With rVV10 in the unnamed code, the distance to the site's neighbours and change in volume per atom were calculated for 10 point defects in crystals that contain tellurium. The results are listed in the table.

| crystal | crystal structure | defect | mean distance to neighbours (Å) | change in volume (%) |
|---|---|---|---|---|
| VReMo2Te8 | Pmm2 | 12.5% Br | 2.694 | −1.01 |
| Pb2Bi2Te5 | P-3m1 | 12.5% Ga | 2.756 | −0.99 |
| Pt5Te2Se8 | P-3m1 | P-doped, cell of 45 atoms | 2.458 | −0.60 |
| Ge2BiSbTe5 | R3m | Hf-doped, cell of 36 atoms | 2.960 | −0.50 |
| GeBiSb3Te7 | P3m1 | Ga-doped, cell of 48 atoms | 3.084 | −0.35 |
| GeSb2Te4 | R3m | Mg-doped, cell of 28 atoms | 2.856 | −0.07 |
| SiTe2 | CdI2 type | 4.17% Al | 2.810 | 0.02 |
| MoTe2 | P6_3/mmc | Au-doped, cell of 24 atoms | 2.960 | 2.23 |
| GeAs2Te4 | R-3m | 7.14% Bi | 3.163 | 2.59 |
| WMo3Te6Se2 | P3m1 | Bi-doped, cell of 36 atoms | 3.002 | 3.28 |

When the crystals are compared, a larger distance to the site's neighbours is usually matched by a larger change in volume per atom. One exception is Hf-doped Ge2BiSbTe5 compared with SiTe2 with 4.17% Al: Hf-doped Ge2BiSbTe5 has the larger distance to the site's neighbours of the two (2.960 Å against 2.810 Å), yet its change in volume per atom is smaller (−0.50 % against 0.02 %).

If only the 3 crystals that contain bismuth are taken, the mean change in volume per atom is −0.61 %. For the others, the mean is 0.92 %. Of all entries, the change in volume per atom of Bi-doped WMo3Te6Se2 is largest (3.28 %). That of VReMo2Te8 with 12.5% Br is smallest (−1.01 %).